Below are the maximum zone-centre phonon frequency without LO shift and effective electron mass of 13 crystals that contain aluminium. All values were calculated with SCAN in VASP.

```
crystal,"max. phonon at Γ, no LO shift (cm⁻¹)",electron mass (mₑ)
InAlSb2 (P-4m2),309.7,0.046
AlInAs2 (P-4m2),348.9,0.077
Al4SbAs3 (P-43m),395.5,0.190
ScAlN2 (P4/mmm),660.6,0.278
Al4As3P (P-43m),399.9,0.303
AlAs (zinc blende),365.0,0.313
AlP (zinc blende),440.0,0.322
Al3SbAs2 (P3m1),382.0,0.330
Al2BAsP2 (I-4m2),649.9,0.342
AlBAsN (R3m),848.3,0.351
YAlO3 (P3m1),768.8,0.409
CaZrAl2O6 (P4/mmm),845.0,0.634
ZrAl2PbO6 (P4/mmm),825.9,0.719
```

- As a tendency, crystals with a higher maximum zone-centre phonon frequency without LO shift also showed a larger effective electron mass.
- This did not hold for ScAlN2 and Al3SbAs2. ScAlN2 had a higher maximum zone-centre phonon frequency without LO shift (660.6 cm⁻¹, against 382.0 cm⁻¹ for Al3SbAs2), and yet its effective electron mass was smaller: 0.278 mₑ against 0.330 mₑ.
- The lowest maximum zone-centre phonon frequency without LO shift in the table belonged to InAlSb2 (309.7 cm⁻¹), the highest to AlBAsN (848.3 cm⁻¹).